Crystals of space group Pmm2: densities of states near the Fermi level

Calculated densities of states near the Fermi level for 14 crystals of space group Pmm2 follow. Method: r2SCAN, program: VASP. The crystal structures used here had been relaxed with PBE. Unlike the other columns, mean atomic mass is fixed by the formula.

| crystal | mean atomic mass (u) | DOS within 0.2 eV of the Fermi level (states/eV per atom) |
|---|---|---|
| Si5GeC2 | 30 | 0.043 |
| SiSn2Pb | 118 | 0.087 |
| MgCuPCl | 39 | 0.239 |
| CuAg2Sn | 99 | 0.260 |
| MgCuPBr | 50 | 0.272 |
| SiPb2C | 114 | 0.303 |
| ZrTiSiGe | 60 | 0.390 |
| TaNb3C4 | 63 | 0.433 |
| KYPt2As2 | 111 | 0.454 |
| MgCuPI | 61 | 0.466 |
| ZrTiTa2Si4 | 77 | 0.479 |
| Ni3Cu3Sn2 | 76 | 0.519 |
| Ta3NbC4 | 85 | 0.804 |
| V3Cr3Ga2 | 56 | 0.913 |

Density of states near the Fermi level ranges from 0.043 states/eV per atom for Si5GeC2 to 0.913 states/eV per atom for V3Cr3Ga2. In this set, density of states near the Fermi level does not follow mean atomic mass in any clear way. Down the group, density of states near the Fermi level rises at each step: MgCuPCl 0.239 states/eV per atom, MgCuPBr 0.272 states/eV per atom, MgCuPI 0.466 states/eV per atom. The 5 crystals that contain silicon have a mean density of states near the Fermi level of 0.260 states/eV per atom. The others average 0.484 states/eV per atom. Calculations like these say nothing about synthesis. Some of the crystals listed exist only on paper.